**Computed maximum shift of a host atom and outward shift of the neighbours across point defects in crystals that contain indium**

For 6 point defects in crystals that contain indium, we calculated the maximum shift of a host atom and outward shift of the neighbours using PBE+D3 as implemented in CP2K, and the results are collected here.

| crystal | crystal structure | defect | max. shift of a host atom (Å) | mean outward shift of neighbours (Å) |
|---|---|---|---|---|
| Al2GaInSb4 | Pmm2 | Sb vacancy (next to 2 Al and 2 In), cell of 31 atoms | 0.726 | -0.30 |
| Al3In3P2N4 | P3m1 | In vacancy (site 2 of 3), cell of 35 atoms | 0.604 | -0.41 |
| In2AsP | Pmm2 | As vacancy, +1% biaxial strain in the (100) plane, cell of 31 atoms | 0.498 | -0.37 |
| InSb3Te3Se3 | P1 | Se-on-Sb antisite (site 3 of 3), cell of 30 atoms | 0.310 | 0.09 |
| In2TeC | R3m | In-on-Te antisite, −1% biaxial strain in the (0001) plane, cell of 28 atoms | 0.310 | -0.15 |
| InSb3Te6 | R3m | Te vacancy (site 5 of 6), cell of 29 atoms | 0.228 | 0.01 |

In this set, the outward shift of the neighbours spans -0.41 Å (the In vacancy in Al3In3P2N4) to 0.09 Å (the Se-on-Sb antisite in InSb3Te3Se3). Crystals with a larger outward shift of the neighbours tend to have a smaller maximum shift of a host atom. An exception appears for the Sb vacancy in Al2GaInSb4 and the In vacancy in Al3In3P2N4, where the Sb vacancy in Al2GaInSb4 has the larger outward shift of the neighbours (-0.30 Å against -0.41 Å) but a larger maximum shift of a host atom (0.726 Å against 0.604 Å).